Below we give the minimum direct gaps for 15 crystals of space group Cm, as calculated with r2SCAN+rVV10 in VASP 6.6.1. A preceding relaxation with PBEsol provides the crystal structures used here. We obtain the mean atomic mass from the chemical formula, not from the calculations.

```
crystal     minimum direct gap (eV)  mean atomic mass (u)
Hg4TeSe2S                     0.399                 140.0
MgCd2HgTe4                    1.156                 120.0
Cd4Te3Se                      0.932                 113.9
Cd5PbSe4S2                    1.764                  95.8
Cd5HgSe3S3                    0.911                  91.3
Al4Sb2AsP                     1.290                  57.2
YGaInN3                       2.187                  52.6
In2SiGeO7                     3.142                  40.2
Al2GaInN4                     2.139                  36.8
Y2Sc2AlN5                     1.300                  36.5
YSc2AlN4                      1.732                  32.7
Ga2SiGeO7                     3.833                  32.0
ZrTi3O8                       3.013                  30.2
ScAl2GaO6                     4.644                  26.5
Al2SiGeO7                     4.410                  24.2
```

The table spans minimum direct gap values between 0.399 eV, for Hg4TeSe2S, and 4.644 eV, for ScAl2GaO6. A larger minimum direct gap mostly goes with a lower mean atomic mass in this set.

Compared with Y2Sc2AlN5, YGaInN3 has a larger minimum direct gap (2.187 eV against 1.300 eV), yet a higher mean atomic mass (52.6 u against 36.5 u), contrary to the trend. Cd5PbSe4S2 and YSc2AlN4 have nearly the same minimum direct gap (1.764 eV and 1.732 eV) but clearly different mean atomic mass (95.8 u and 32.7 u). The series Al2SiGeO7 4.410 eV, Ga2SiGeO7 3.833 eV, In2SiGeO7 3.142 eV differs in one element only, taken down a group, and shows a minimum direct gap that falls throughout.